# Crystals of three elements, calculated density, mean nearest-neighbour distance and maximum zone-centre phonon frequency without LO shift

This record gives calculated density, mean nearest-neighbour distance and maximum zone-centre phonon frequency without LO shift for 14 crystals of three elements. The calculations were run in SevenNet 0.13.0 with SevenNet-l3i5.

| crystal | structure | density (g/cm³) | mean nearest-neighbour distance (Å) | max. phonon at Γ, no LO shift (cm⁻¹) |
|---|---|---|---|---|
| SrCd2Sb2 | P-3m1 | 5.85 | 3.0201 | 113.5 |
| Al4NiRu | R-3m | 4.63 | 2.4526 | 269.4 |
| LiBiO3 | R-3c | 6.97 | 1.9738 | 602.8 |
| EuAl3Ga | I-4m2 | 4.68 | 2.7651 | 352.1 |
| Ce3ZrO8 | P4/mmm | 6.80 | 2.3194 | 592.4 |
| YCrO3 | Pnma | 5.49 | 2.0657 | 666.7 |
| SiPb6O8 | P6_3mc | 7.42 | 2.0278 | 809.9 |
| Zr3GeO8 | Pmmm | 6.02 | 2.1551 | 665.1 |
| Ru2SiGe | P2_1 | 8.94 | 2.4186 | 407.6 |
| Sr2PdSe3 | Immm | 5.14 | 2.7012 | 188.9 |
| GaHgO2 | Cmmm | 6.78 | 1.9913 | 645.9 |
| LiHg3O2 | R-3m | 8.89 | 2.0412 | 744.3 |
| Y6AlN7 | C2/m | 5.54 | 2.3190 | 559.1 |
| Mo2SiC | P-6m2 | 7.57 | 2.2927 | 463.3 |

As a rule, where the maximum zone-centre phonon frequency without LO shift was higher, the mean nearest-neighbour distance was smaller. Against the tendency, YCrO3 shows a higher maximum zone-centre phonon frequency without LO shift than LiBiO3 (666.7 cm⁻¹ vs. 602.8 cm⁻¹), while its mean nearest-neighbour distance is larger (2.0657 Å vs. 1.9738 Å). Another departure from the tendency was recorded for Ce3ZrO8 against Mo2SiC. Although Ce3ZrO8 had the higher maximum zone-centre phonon frequency without LO shift of the two (592.4 cm⁻¹ versus 463.3 cm⁻¹), its mean nearest-neighbour distance was larger than that of Mo2SiC (2.3194 Å versus 2.2927 Å). The mean maximum zone-centre phonon frequency without LO shift was 675.3 cm⁻¹ among the 7 crystals that contain oxygen and 336.3 cm⁻¹ among the rest. SiPb6O8 came out with the highest maximum zone-centre phonon frequency without LO shift, 809.9 cm⁻¹. At the other end, SrCd2Sb2 gave 113.5 cm⁻¹.